Listed are 7 crystals that contain arsenic with their density and mean nearest-neighbour distance, as calculated in UPET 0.3.1 with PET-OMat-S. The mean atomic mass was derived from the formula alone.

```
crystal     structure  mean atomic mass (u)  density (g/cm³)  mean nearest-neighbour distance (Å)
Ga2BiAs           R3m                   106            6.127                                2.571
Al2In2As3N         Pm                    65            4.943                                2.291
LiMnAsO4         Pnma                    29            3.939                                1.854
GaIn3As4          R3m                    89            5.250                                2.607
In4SbAsP2          C2                    90            5.034                                2.644
Mg3Cd3As4       P-43m                    71            4.648                                2.723
InBAsP         P222_1                    58            4.954                                2.219
```

A tendency showed between mean atomic mass and density: the two mostly rose together. Mg3Cd3As4 and InBAsP did not fit the tendency. Mg3Cd3As4 had the higher mean atomic mass, 71 u against 58 u, and still the lower density, 4.648 g/cm³ against 4.954 g/cm³. The lower density of Mg3Cd3As4 compared with InBAsP, despite its heavier atoms, came from the volume per atom: 25.4 Å³ for Mg3Cd3As4 against 19.4 Å³ for InBAsP. Density is mean atomic mass over volume per atom, so the extra volume outweighed the heavier atoms. At the top of the range in density stood Ga2BiAs with 6.127 g/cm³, and at the bottom LiMnAsO4 with 3.939 g/cm³.

The calculations did not settle whether all of these crystals can be made, and some have never been made.